The table below summarises the product of resistivity and mean free path, density of states near the Fermi level and Drude plasma energy of 6 crystals of three elements. All values were obtained from PBEsol calculations performed in VASP.

| crystal | structure | resistivity × mean free path (×10⁻¹⁶ Ω m²) | DOS within 0.2 eV of the Fermi level (states/eV per atom) | Drude plasma energy (eV) |
|---|---|---|---|---|
| Li2LaIn | Heusler | 52.2 | 0.271 | 1.87 |
| LiY2Al | Heusler | 24.9 | 0.858 | 2.22 |
| CaAg2Ge2 | I4/mmm | 15.0 | 0.291 | 5.49 |
| YNi2Ge2 | I4/mmm | 11.2 | 0.650 | 4.83 |
| Al2CuIr | P3m1 | 9.0 | 0.402 | 6.64 |
| Li2AlPd | F-43m | 8.2 | 0.366 | 7.43 |

No clear relationship between the product of resistivity and mean free path and the density of states near the Fermi level emerges from this table. Across the table, the density of states near the Fermi level spans from 0.271 states/eV per atom in Li2LaIn up to 0.858 states/eV per atom in LiY2Al.